Crystals of space group P2_1/m that contain oxygen: maximum zone-centre phonon frequency without LO shift and effective electron mass

The table lists the maximum zone-centre phonon frequency without LO shift and effective electron mass of 14 crystals of space group P2_1/m that contain oxygen, calculated with PBEsol in VASP.

| crystal | max. phonon at Γ, no LO shift (cm⁻¹) | electron mass (mₑ) |
|---|---|---|
| TiSnO3 | 767.78 | 3.6 |
| NaHO | 3673.25 | 0.5 |
| K2HBrO | 3643.28 | 0.4 |
| KClO3 | 935.89 | 1.9 |
| GeSO3 | 902.92 | 0.8 |
| LaAlO3 | 719.59 | 0.6 |
| MgZnCdO3 | 528.51 | 0.2 |
| PbSO3 | 898.78 | 0.7 |
| HfTiO4 | 989.13 | 1.7 |
| NaClO3 | 956.92 | 2.4 |
| CsPH2O4 | 2401.45 | 0.5 |
| LaScO3 | 601.28 | 0.7 |
| LaYO3 | 542.65 | 1.1 |
| LuYO3 | 601.81 | 0.9 |

In this table the maximum zone-centre phonon frequency without LO shift and the effective electron mass show no clear relation. Averaged over the 3 crystals that contain hydrogen, the effective electron mass is 0.5 mₑ. For the rest it is 1.3 mₑ. The effective electron mass ranges from 0.2 mₑ for MgZnCdO3 to 3.6 mₑ for TiSnO3.